Bulk modulus, shear modulus and Debye temperature in a set of crystals that contain tellurium

For 17 crystals that contain tellurium the calculated bulk modulus, shear modulus and Debye temperature are given below. The calculations used Stillinger-Weber and were run in LAMMPS.

```
crystal              bulk modulus (GPa)  shear modulus (GPa)  elastic Debye temperature (K)
Zn8TeSe3S4 (P3m1)                    91                   34                          317.3
Cd4TeSeS2 (I-4)                      54                   32                          264.9
Zn8Te5Se2S (Pm)                      77                   31                          268.2
Cd5TeSe4 (Imm2)                      51                   28                          238.0
Zn2Cd2Te2SeS (Pmm2)                  61                   28                          247.2
Cd2TeS (P-4m2)                       49                   26                          236.2
ZnCdTeSe (Pmm2)                      56                   26                          232.9
Cd6Te3SeS2 (P31m)                    48                   26                          228.9
ZnCd3Te2Se2 (Amm2)                   52                   25                          225.2
Zn2Cd2Te3Se (Fmm2)                   53                   23                          217.2
Cd6Te5S (P-4m2)                      45                   22                          203.6
Zn2Hg2Te3S (Pmm2)                    57                   19                          181.6
ZnCd3HgTe5 (Cm)                      45                   19                          180.1
Zn3CdHgTe5 (Cm)                      48                   19                          185.1
ZnCd2Hg3Te6 (Cm)                     44                   17                          163.4
Hg3TeSe2 (P3m1)                      47                   17                          152.8
HgTe (zinc blende)                   42                   14                          138.3
```

Broadly, a higher Debye temperature comes with a higher shear modulus in this table, although the pattern is not strict. For Zn8Te5Se2S and Cd4TeSeS2 the order is different: Zn8Te5Se2S has the higher Debye temperature (268.2 K versus 264.9 K), while its shear modulus (31 GPa) is lower than that of Cd4TeSeS2 (32 GPa). Among the 6 crystals that contain mercury, the mean shear modulus is 18 GPa, compared with 27 GPa for the remaining ones. Of all entries, Zn8TeSe3S4 shows the highest shear modulus (34 GPa) and HgTe the lowest (14 GPa). These results say nothing about whether every one of these crystals can actually be made, and some are known only from calculations.